# Formation energy and volume per atom for a set of crystals of space group Pbam

Using PBE in VASP, I worked out the formation energy and volume per atom for 11 crystals of space group Pbam, and these calculated values make up the table below. The mean atomic mass was not calculated but simply worked out from each formula.

| crystal | mean atomic mass (u) | formation energy (eV/atom) | volume per atom (Å³) |
|---|---|---|---|
| DyFeB4 | 44 | -0.62 | 9.4 |
| Fe5SiGe2 | 57 | -0.12 | 11.6 |
| Mn2Os5Si4 | 107 | -0.06 | 13.9 |
| Mg3Pd5 | 76 | -0.64 | 15.8 |
| DyMnB4 | 43 | -0.66 | 9.6 |
| Sm5Fe2Bi6 | 163 | -0.47 | 29.8 |
| SmVP4 | 54 | -0.53 | 17.7 |
| Pr5In4Fe2 | 116 | -0.26 | 26.4 |
| La2SnS5 | 70 | -1.53 | 22.8 |
| V3Rh3Ru2 | 83 | -0.29 | 13.8 |
| Tb5Zn2In2Fe2 | 115 | -0.24 | 22.6 |

Looking at the volume per atom, the two ends of the range are Sm5Fe2Bi6 at 29.8 Å³ and DyFeB4 at 9.4 Å³. There is a general tendency for the volume per atom to be larger where the mean atomic mass is higher. Mn2Os5Si4 goes against this. Its mean atomic mass is higher than that of La2SnS5 (107 u against 70 u), yet its volume per atom is smaller (13.9 Å³ against 22.8 Å³).

PBE usually gives volumes slightly larger than measured ones, and so densities that are slightly too low.